**Results for crystals that contain vanadium: mean nearest-neighbour distance and net spin moment per atom**

Calculations with r2SCAN+rVV10 in VASP 6.6.1 gave the mean nearest-neighbour distance and net spin moment per atom listed here for 12 crystals that contain vanadium.

| crystal | structure | mean nearest-neighbour distance (Å) | net moment per atom (μB) |
|---|---|---|---|
| VTe2 | Pa-3 | 2.81 | 1.000 |
| VPt3 | Cu3Au type | 2.75 | 0.328 |
| VTe2 | P6_3mc | 2.72 | 0.435 |
| VTe2 | CdI2 type | 2.72 | 0.424 |
| VPt2Te6 | C2/m | 2.70 | 0.232 |
| VSi3 | Pm-3n | 2.43 | 0.341 |
| VWS4 | P-6m2 | 2.38 | 0.159 |
| VCl3 | R-3 | 2.38 | 0.500 |
| TiV2S6 | P-31m | 2.37 | 0.230 |
| V2O3 | R-3c | 1.97 | 0.800 |
| VFeO3 | R3c | 1.94 | 1.160 |
| V2AlO4 | spinel | 1.87 | 0.714 |

No clear relation between net spin moment per atom and mean nearest-neighbour distance showed up in this table.